**The net spin moment per atom and formation energy of crystals that contain carbon from calculation**

Each row of the table is one of 10 crystals that contain carbon. The columns give the net spin moment per atom and formation energy. All entries were obtained with PBE+U in VASP 6.6.1.

```
crystal      structure  net moment per atom (μB)  formation energy (eV/atom)
Gd6Mg17Sn6C      Fm-3m                      0.00                      -0.226
MnCdC2O6           R-3                      0.00                      -1.891
Li2MnC2O6       P2_1/c                      0.00                      -2.109
CaFeCO4           Cccm                      0.00                      -2.250
La2GdV2C6       I4/mmm                      0.62                       0.087
EuFeC4            Pbam                      0.81                       0.741
GdFe2BC           Cmcm                      1.05                      -0.232
Gd3ReC7           Cmcm                      1.91                       0.214
Gd2CoC4           Ibam                      2.09                      -0.215
Eu3FeC3         P6_3/m                      3.00                       0.193
```

The 3 crystals that contain oxygen have a mean net spin moment per atom of 0.00 μB. The others have a mean of 1.35 μB. In most pairs of crystals, the one with the larger net spin moment per atom also has the higher formation energy. Gd2CoC4 and EuFeC4 go against this tendency. Gd2CoC4 has the larger net spin moment per atom, 2.09 μB against 0.81 μB. Yet its formation energy is lower, -0.215 eV/atom against 0.741 eV/atom.